PBE calculations in the unnamed plane-wave code supply the minimum direct gap, surface energy and ionisation energy for the 14 films with (001) faces of this table.

| crystal | crystal structure | film | minimum direct gap (eV) | surface energy (J/m²) | ionisation energy (eV) |
|---|---|---|---|---|---|
| YSc2N3(001) | Cmcm | 9.3 Å | 0.31 | 1.0 | 3.33 |
| CdAs(001) | Pbca | 12.3 Å | 0.46 | 0.3 | 4.48 |
| GaInO3(001) | C2/m | 17.9 Å | 0.53 | 1.3 | 6.44 |
| PbS(001) | rock salt | 15.1 Å | 0.87 | 0.2 | 4.40 |
| MgTe(001) | rock salt | 14.9 Å | 0.88 | 0.2 | 4.95 |
| PbSe(001) | rock salt | 6.2 Å | 1.28 | 0.1 | 4.48 |
| MgGeO3(001) | C2/m | 22.9 Å | 1.44 | 1.2 | 6.26 |
| TiO2(001) | I4_1/amd | 14.6 Å | 1.78 | 1.0 | 6.24 |
| BiSeCl(001) | Pnma | 7.8 Å | 1.87 | 0.1 | 6.06 |
| Zr3HfO8(001) | Immm | 10.4 Å | 2.77 | 1.0 | 6.85 |
| HfTiO4(001) | P2/c | 10.2 Å | 2.84 | 1.2 | 6.77 |
| PbSeO3(001) | P2_1/m | 12.8 Å | 3.32 | 0.1 | 5.86 |
| RbBH4(001) | F-43m | 17.4 Å | 5.64 | 0.1 | 6.55 |
| BaF2(001) | Pnma | 8.0 Å | 6.06 | 0.3 | 6.98 |

At 6.98 eV, the ionisation energy of BaF2(001) is the highest in the table. That of YSc2N3(001), at 3.33 eV, is the lowest. In most cases, a crystal with a larger minimum direct gap also has a higher ionisation energy. PbSeO3(001) has a larger minimum direct gap than GaInO3(001) (3.32 eV against 0.53 eV). Its ionisation energy, at 5.86 eV, is nevertheless lower than the 6.44 eV of GaInO3(001). Crystals that contain oxygen, 6 in number, average 6.40 eV in ionisation energy. The remaining ones average 5.15 eV.